Calculated Debye temperature, minimum optical phonon frequency and mean nearest-neighbour distance of crystals of three elements

Calculations with MACE-MPA-0 in MACE 0.3.16 give the Debye temperature, minimum optical phonon frequency and mean nearest-neighbour distance of the 17 crystals of three elements collected in the table.

```
crystal,elastic Debye temperature (K),min. optical phonon at Γ (cm⁻¹),mean nearest-neighbour distance (Å)
Si4GeC5 (I-4),941,259.34,1.909
TaNbMo2 (Cmm2),347,87.92,2.724
Ni4Si3Ge (R3),416,126.32,2.373
LiAuTe4 (P2/c),123,37.30,2.735
CoNi2Pt (P4mm),406,106.37,2.523
In4SiPb (R3m),93,37.19,2.952
SiSn3O8 (R-3),621,88.56,1.917
Co2Ni3Si10 (I4/mmm),513,87.95,2.328
Al4GaP5 (I-4m2),490,87.71,2.378
SnC3O8 (C2),563,116.87,1.421
BaRuO3 (cubic perovskite),412,124.39,2.200
NbWSi4 (P4/mmm),620,130.52,2.630
TiAlCo2 (P4/mmm),506,181.95,2.529
InTlP2 (R3m),210,45.74,2.592
VCoN2 (R-3m),400,-188.85,2.021
Mn2PdPt (Pmmm),287,104.29,2.708
In5BN6 (R3),388,83.52,1.924
```

The mean nearest-neighbour distance ranges from 1.421 Å for SnC3O8 to 2.952 Å for In4SiPb. Crystals with a larger mean nearest-neighbour distance mostly have a lower Debye temperature.

Not every pair fits, however. For NbWSi4 and In5BN6 the mean nearest-neighbour distance is 2.630 Å and 1.924 Å, and the Debye temperature is 620 K and 388 K, so the larger mean nearest-neighbour distance here goes with the higher Debye temperature. Likewise, TiAlCo2 and VCoN2 do not follow the pattern. The mean nearest-neighbour distance of TiAlCo2 is larger than that of VCoN2 (2.529 Å and 2.021 Å respectively), whereas its Debye temperature is higher (506 K against 400 K). Although NbWSi4 and InTlP2 are almost alike in mean nearest-neighbour distance (2.630 Å against 2.592 Å), they are clearly apart in Debye temperature, with 620 K and 210 K.

In the table, a negative frequency stands for an imaginary one. An imaginary frequency shows that the structure is not stable in this form.